Quantum ESPRESSO calculations at the PBEsol level gave the outward shift of the neighbours and density of states near the Fermi level of 11 point defects in crystals that contain platinum shown in the table.

```json
[
  {"crystal": "BaPtSi3", "crystal structure": "I4mm", "defect": "Ba vacancy, cell of 24 atoms", "mean outward shift of neighbours (Å)": -0.08, "DOS within 0.4 eV of the Fermi level (states/eV per atom)": 0.4},
  {"crystal": "FeNiPt2", "crystal structure": "P4/mmm", "defect": "Ni vacancy, cell of 31 atoms", "mean outward shift of neighbours (Å)": -0.02, "DOS within 0.4 eV of the Fermi level (states/eV per atom)": 0.9},
  {"crystal": "PdPtSiGe", "crystal structure": "Pmn2_1", "defect": "Pt-on-Ge antisite, cell of 32 atoms", "mean outward shift of neighbours (Å)": 0.05, "DOS within 0.4 eV of the Fermi level (states/eV per atom)": 0.3},
  {"crystal": "NiCuPt", "crystal structure": "half-Heusler", "defect": "Ni vacancy, cell of 23 atoms", "mean outward shift of neighbours (Å)": -0.16, "DOS within 0.4 eV of the Fermi level (states/eV per atom)": 1.3},
  {"crystal": "In4AuPt", "crystal structure": "R-3m", "defect": "Au vacancy, cell of 23 atoms", "mean outward shift of neighbours (Å)": -0.11, "DOS within 0.4 eV of the Fermi level (states/eV per atom)": 0.4},
  {"crystal": "CoPtO2", "crystal structure": "R-3m", "defect": "Co-on-Pt antisite, cell of 28 atoms", "mean outward shift of neighbours (Å)": -0.09, "DOS within 0.4 eV of the Fermi level (states/eV per atom)": 0.3},
  {"crystal": "FeNi6Pt", "crystal structure": "P4/mmm", "defect": "Ni vacancy (next to 8 Ni and 4 Pt), cell of 31 atoms", "mean outward shift of neighbours (Å)": -0.02, "DOS within 0.4 eV of the Fermi level (states/eV per atom)": 1.1},
  {"crystal": "CuPt2W", "crystal structure": "P4/mmm", "defect": "Cu-on-Pt antisite, cell of 32 atoms", "mean outward shift of neighbours (Å)": -0.03, "DOS within 0.4 eV of the Fermi level (states/eV per atom)": 0.5},
  {"crystal": "AlPtMo6", "crystal structure": "Pm-3", "defect": "Pt vacancy, cell of 31 atoms", "mean outward shift of neighbours (Å)": -0.05, "DOS within 0.4 eV of the Fermi level (states/eV per atom)": 0.7},
  {"crystal": "PtTe", "crystal structure": "R-3m", "defect": "Te vacancy, cell of 27 atoms", "mean outward shift of neighbours (Å)": -0.01, "DOS within 0.4 eV of the Fermi level (states/eV per atom)": 0.5},
  {"crystal": "Fe3Pt", "crystal structure": "Cu3Au type", "defect": "Pt vacancy, cell of 31 atoms", "mean outward shift of neighbours (Å)": -0.06, "DOS within 0.4 eV of the Fermi level (states/eV per atom)": 1.1}
]
```

The values show no clear connection between density of states near the Fermi level and outward shift of the neighbours. With 0.05 Å, the Pt-on-Ge antisite in PdPtSiGe has the largest outward shift of the neighbours in the table, while the Ni vacancy in NiCuPt has the smallest, −0.16 Å.